**Effective electron mass and minimum direct gap across crystals that contain magnesium**

20 crystals that contain magnesium listed. Their effective electron mass and minimum direct gap were calculated with GLLB-SC, run in GPAW. Relaxation was done separately, with PBEsol. The mean atomic mass column comes from the formula, not from the calculations.

```
crystal       structure  mean atomic mass (u)  electron mass (mₑ)  minimum direct gap (eV)
MgF2             rutile                 20.77               0.604                    12.68
MgRh2O4          spinel                 42.02               0.760                     2.57
MgCu2SnS4           I-4                 49.79               0.194                     1.51
Mg3Te2Se           Imm2                 67.85               0.223                     4.21
MgZnSeS            Pmm2                 50.18               0.222                     3.75
Li6MgF8           Fm-3m                 14.53               0.791                    14.37
MgS           rock salt                 28.18               0.395                     6.36
Mg3CdSe3S           R3m                 56.79               0.228                     3.94
MgSnO3              R-3                 38.20               0.375                     5.47
Mg4Hf2SiGeN8         P1                 41.69               0.341                     5.08
K2MgHfO4           C2/m                 43.12               0.978                     7.06
Mg3CdO4              Cm                 31.17               0.406                     3.58
CaMg2Sb2          P-3m1                 66.44               0.324                     2.45
MgCd2Te2Se         P3m1                 97.22               0.132                     1.96
MgCdHgSe3          P3m1                 95.70               0.085                     1.01
MgZnHgS3           P3m1                 64.41               0.192                     2.12
Mg2SiGeN4          P2_1                 25.67               0.338                     5.81
Mg3Te2S            P3m1                 60.03               0.274                     3.65
Mg3SbH3           Pm-3m                 28.24               0.311                     3.94
MgCd2HgSe4           Cm                 95.70               0.119                     1.54
```

Most crystals here follow one pattern. The larger the effective electron mass, the lower the mean atomic mass. A few break it. Compare K2MgHfO4 and Mg2SiGeN4. K2MgHfO4 has the larger effective electron mass, 0.978 mₑ against 0.338 mₑ. But its mean atomic mass is higher, 43.12 u against 25.67 u. The 4 crystals that contain oxygen average 0.630 mₑ in effective electron mass. The others average 0.298 mₑ. Effective electron mass runs from 0.085 mₑ for MgCdHgSe3 up to 0.978 mₑ for K2MgHfO4.